Each of the 9 crystals of the Cu3Au type in the table has its maximum zone-centre phonon frequency without LO shift and electron–phonon coupling constant from a calculation with r2SCAN, run in the unnamed plane-wave code.

| crystal | max. phonon at Γ, no LO shift (cm⁻¹) | electron–phonon coupling λ |
|---|---|---|
| LiAl3 | 377 | 0.38 |
| Li3Cu | 429 | 0.49 |
| YIn3 | 164 | 0.50 |
| TiNi3 | 279 | 0.08 |
| Cu3Au | 216 | 0.16 |
| AgW3 | 214 | 0.46 |
| InPt3 | 182 | 0.43 |
| HfIr3 | 175 | 0.35 |
| LuPt3 | 166 | 0.32 |

Li3Cu has the highest maximum zone-centre phonon frequency without LO shift in the table, 429 cm⁻¹, and YIn3 has the lowest, at 164 cm⁻¹. In this table, the maximum zone-centre phonon frequency without LO shift and the electron–phonon coupling constant show no clear relation.